Logged here are 10 point defects in crystals that contain molybdenum with their defect formation energy and gap between filled and empty levels, computed at the rev-vdW-DF2 level using Quantum ESPRESSO 7.5.

| crystal | crystal structure | defect | defect formation energy (eV) | gap between filled and empty levels (eV) |
|---|---|---|---|---|
| WMoSe2S2 | P-6m2 | S-on-W antisite, cell of 24 atoms | 5.24 | 0.21 |
| TaReMo2S8 | Pmm2 | Re interstitial, cell of 25 atoms | 4.43 | 0.00 |
| MoAsI | P6_3mc | Mo-on-I antisite, cell of 24 atoms | 3.69 | 0.00 |
| WMoTe2S2 | P3m1 | Mo vacancy (next to 3 S and 3 Te), cell of 35 atoms | 3.59 | 0.00 |
| MoS2 | P6_3/mmc | S vacancy, cell of 23 atoms | 3.25 | 0.25 |
| WMo3Te8 | Imm2 | Te vacancy (site 4 of 4), cell of 23 atoms | 2.81 | 0.24 |
| W3MoTe8 | Pmm2 | W vacancy (site 1 of 3), cell of 23 atoms | 2.27 | 0.00 |
| WMoSe4 | C2/m | Mo-on-W antisite, cell of 24 atoms | −0.38 | 0.86 |
| WMo3Se7S | P3m1 | S-on-Se antisite (site 2 of 7), cell of 36 atoms | −0.51 | 0.61 |
| WMoTe2Se2 | P3m1 | Se-on-Te antisite (next to 3 Mo), cell of 24 atoms | −0.77 | 0.58 |

Where the gap between filled and empty levels is larger, the defect formation energy is mostly lower, though not in every case. It does not hold for the S-on-W antisite in WMoSe2S2 against the Mo vacancy in WMoTe2S2: gap between filled and empty levels 0.21 eV against 0.00 eV, but defect formation energy 5.24 eV against 3.59 eV, so the defect formation energy of the S-on-W antisite in WMoSe2S2 is higher. A further case: the S vacancy in MoS2 has a larger gap between filled and empty levels than the W vacancy in W3MoTe8 (0.25 eV as opposed to 0.00 eV), and yet the defect formation energy of the S vacancy in MoS2, 3.25 eV, is higher than that of the W vacancy in W3MoTe8, 2.27 eV. Splitting the table, the 4 crystals that contain selenium average 0.56 eV in gap between filled and empty levels, and the rest average 0.08 eV.

Neutral defects throughout. The energies assume atoms are exchanged with the pure elements.